The table lists elastic constant C12, shear modulus, density and Poisson's ratio for 14 crystals that contain cadmium. All values were calculated with PBEsol in VASP 6.6.1.

| crystal | C12 (GPa) | shear modulus (GPa) | density (g/cm³) | Poisson's ratio |
|---|---|---|---|---|
| ZnCdTe2 (P-4m2) | 24 | 18.1 | 5.805 | 0.326 |
| Mg2BeCd2Te5 (R3m) | 31 | 14.0 | 4.865 | 0.347 |
| Mg2CdTe2Se (P3m1) | 32 | 13.5 | 4.399 | 0.351 |
| CdHg5Te6 (P31m) | 35 | 13.5 | 7.527 | 0.353 |
| Mg3Cd (Cu3Au type) | 36 | 17.1 | 3.605 | 0.325 |
| ZnCd2TeS2 (P3m1) | 40 | 17.4 | 5.174 | 0.355 |
| AlCd2AuTe4 (I-42m) | 41 | 16.6 | 6.264 | 0.346 |
| Mg3Zn2CdS6 (P3m1) | 53 | 20.9 | 3.232 | 0.353 |
| CdCuAgSiS4 (I-4) | 71 | 23.5 | 4.558 | 0.362 |
| YCdAg2 (Heusler) | 79 | 22.1 | 8.568 | 0.382 |
| Nb2Cd2O7 (Fd-3m) | 109 | 80.5 | 6.226 | 0.283 |
| MgSc4CdO8 (F-43m) | 123 | 64.7 | 4.242 | 0.315 |
| Sc2CdO4 (spinel) | 128 | 57.0 | 4.886 | 0.335 |
| CdNi3N (Pm-3m) | 151 | 78.8 | 9.139 | 0.337 |

At the top of the range in elastic constant C12 stands CdNi3N with 151 GPa. At the bottom stands ZnCdTe2 with 24 GPa. On the whole, shear modulus follows elastic constant C12: where the elastic constant C12 is higher, the shear modulus tends to be higher. CdHg5Te6 and ZnCdTe2 go against this: CdHg5Te6 has the higher elastic constant C12 of the two (35 GPa against 24 GPa), yet its shear modulus is lower, 13.5 GPa against 18.1 GPa.